We calculated longitudinal speeds of sound for 6 crystals that contain oxygen. The method was PW91 and the program was VASP. The results are collected in the table below. The mean atomic mass follows from the formula alone. No calculation of the crystal is needed for it.

| crystal | structure | longitudinal speed of sound (km/s) | mean atomic mass (u) |
|---|---|---|---|
| SrSn2PbO6 | Fm-3m | 5.954 | 63 |
| Na3AuO | Pm-3m | 3.524 | 56 |
| Li3AuO | Pm-3m | 3.932 | 47 |
| SrCaSn2O6 | Fm-3m | 6.897 | 46 |
| GeSnO4 | Cmmm | 7.256 | 43 |
| SiGeO4 | Cmmm | 9.475 | 27 |

Compare the columns for mean atomic mass and longitudinal speed of sound. Where the mean atomic mass is higher, the longitudinal speed of sound is mostly lower. SrSn2PbO6 and Na3AuO go against this tendency. SrSn2PbO6 has the higher mean atomic mass of the two (63 u and 56 u), but its longitudinal speed of sound of 5.954 km/s is higher than that of Na3AuO, which is 3.524 km/s. The highest longitudinal speed of sound in this set belongs to SiGeO4, and the lowest longitudinal speed of sound belongs to Na3AuO. Their values are 9.475 km/s and 3.524 km/s.